The table lists volume per atom, minimum optical phonon frequency and band gap for 10 crystals of space group C2/c, calculated with PBEsol in VASP.

| crystal | volume per atom (Å³) | min. optical phonon at Γ (cm⁻¹) | band gap (eV) |
|---|---|---|---|
| CO2 | 7.714 | −138.5 | 6.862 |
| Li2TiO3 | 8.532 | 86.7 | 2.458 |
| Li2CO3 | 9.701 | 91.2 | 5.014 |
| AsO2 | 10.505 | 89.1 | 2.051 |
| Mg3Al2N4 | 10.801 | 151.9 | 2.779 |
| LuTaO4 | 11.760 | 103.4 | 3.893 |
| NiP2 | 14.209 | 98.1 | 0.250 |
| SrC2 | 18.731 | 54.4 | 2.004 |
| Sc2Te3 | 25.284 | 67.1 | 0.000 |
| KSbS2 | 28.668 | 54.0 | 1.333 |

Crystals with a larger volume per atom tend to have a smaller band gap, though not in every case. The tendency does not hold for LuTaO4 and Li2TiO3. Although the volume per atom of LuTaO4 is larger (11.760 Å³ compared with 8.532 Å³), its band gap of 3.893 eV is larger than the 2.458 eV of Li2TiO3.

Averaged over the 3 crystals that contain carbon, the band gap is 4.627 eV, while the remaining crystals average 1.823 eV. The band gap ranges from 0.000 eV for Sc2Te3 to 6.862 eV for CO2. In the table of phonon frequencies below, a negative value stands for an imaginary frequency, which means that the structure is not stable in this form.